This table covers 16 crystals of space group Cm. Its columns give the minimum direct gap, effective electron mass and volume per atom. The numbers come from r2SCAN calculations run in VASP. The mean atomic mass is not a calculated result. It follows directly from the chemical formula.

```
crystal      mean atomic mass (u)  minimum direct gap (eV)  electron mass (mₑ)  volume per atom (Å³)
ZnCd3Te4                      114                     1.22               0.099                 33.53
AlIn3N4                        53                     0.75               0.104                 14.20
Cd3Se2S                        88                     1.16               0.115                 27.73
Zn3CdO4                        47                     0.75               0.143                 12.94
GaAl3As4                       56                     1.48               0.173                 22.85
Ge7Te3Se3S                     83                     0.55               0.178                 25.11
Si4Ge5Sn                       59                     0.80               0.244                 22.58
Sc2AlGaSe6                     66                     0.77               0.333                 23.57
Cd2Bi2S4IBr                    98                     2.13               0.351                 26.47
Sc3Al4GaN8                     27                     3.73               0.352                 11.92
YSc4Al2N7                      30                     1.56               0.405                 11.33
HfSnS3O                        68                     0.80               0.425                 20.87
Ga2B3N5                        24                     4.19               0.437                  7.86
LaY5Al2O12                     41                     5.17               0.573                 13.44
Sc3InO6                        35                     4.30               0.704                 12.43
Sc3AlB2N6                      22                     2.60               1.580                 10.69
```

Which crystal has the largest volume per atom? The answer is ZnCd3Te4, with 33.53 Å³. The smallest volume per atom is found for Ga2B3N5, with 7.86 Å³. There is a tendency in the table. Crystals with a higher mean atomic mass generally show a larger volume per atom. It holds for most crystals, but not necessarily for all. Be careful with this trend. For HfSnS3O, the mean atomic mass is 68 u and the volume per atom is 20.87 Å³. For GaAl3As4, the mean atomic mass is 56 u and the volume per atom is 22.85 Å³. Here the higher mean atomic mass comes with a volume per atom that is smaller. Take the 5 crystals that contain nitrogen. Their volume per atom averages 11.20 Å³. The other crystals average 21.96 Å³.